Calculations with PBEsol in SIESTA 5.4.2 were performed for 8 crystals that contain silver, and the resulting formation energies are collected in the table below. It should be noted that the mean atomic mass is taken from the formula rather than from the calculations.

```
crystal         structure  formation energy (eV/atom)  mean atomic mass (u)
NaLi3AgBr2Cl3        Imm2                     -1.5585                    42
NaAgO              I4/mmm                     -0.8418                    49
TiAlCuAg             P4mm                     -0.1734                    62
AlCuAg               P3m1                     -0.0279                    66
AlCoAg2              P3m1                      0.0525                    75
Cu7Ag2Sn3            P3m1                      0.0842                    85
AgMo3          Cu3Au type                      0.3928                    99
InAg                Fd-3m                      0.0793                   111
```

- As a rule, the crystals with the higher formation energy are also those with the higher mean atomic mass.
- This does not hold for Cu7Ag2Sn3 and InAg. The formation energy of Cu7Ag2Sn3 is higher (0.0842 eV/atom against 0.0793 eV/atom), but its mean atomic mass is lower (85 u against 111 u).
- The highest formation energy in the table is found for AgMo3 (0.3928 eV/atom), the lowest for NaLi3AgBr2Cl3 (-1.5585 eV/atom).